Values for density, band gap and volume per atom of 15 crystals of space group Cm come from PBE calculations run in VASP.

| crystal | density (g/cm³) | band gap (eV) | volume per atom (Å³) |
|---|---|---|---|
| W3Mo5N8 | 11.64 | 0.0 | 10.197 |
| HfMo2N3 | 10.65 | 0.0 | 10.719 |
| ReWP4 | 9.29 | 0.0 | 14.713 |
| Zr2HfTiN4 | 8.43 | 0.0 | 11.440 |
| Ge2Sb2Te5 | 5.89 | 0.0 | 32.174 |
| In3SbAsN | 5.88 | 0.0 | 26.134 |
| Ga5AsN4 | 5.83 | 0.0 | 13.661 |
| In3PN2 | 5.82 | 0.0 | 19.183 |
| Zn6SnTe6Se | 5.60 | 0.3 | 28.698 |
| Ge2SnSe3 | 5.42 | 0.2 | 25.572 |
| Ga3In3Sb5As | 5.35 | 0.0 | 32.004 |
| Ge5Sn3 | 5.23 | 0.0 | 28.521 |
| AlGa4Sb5 | 5.04 | 0.0 | 30.152 |
| Y2InBN4 | 4.06 | 0.2 | 18.380 |
| Cs4P3Br3 | 2.71 | 2.1 | 52.963 |

Crystals with a larger volume per atom mostly have a lower density. Compare Ge2Sb2Te5 and Y2InBN4: the volume per atom of Ge2Sb2Te5 is larger (32.174 Å³ against 18.380 Å³), while its density is higher (5.89 g/cm³ against 4.06 g/cm³). Heavier atoms explain it: 114 u on average for Ge2Sb2Te5 against 45 u for Y2InBN4. As density is mean atomic mass divided by volume per atom, this outweighs the larger volume per atom of Ge2Sb2Te5. Averaged over the 7 crystals that contain nitrogen, the volume per atom is 15.673 Å³, against 30.600 Å³ for the rest. PBE usually underestimates band gaps compared with measurement.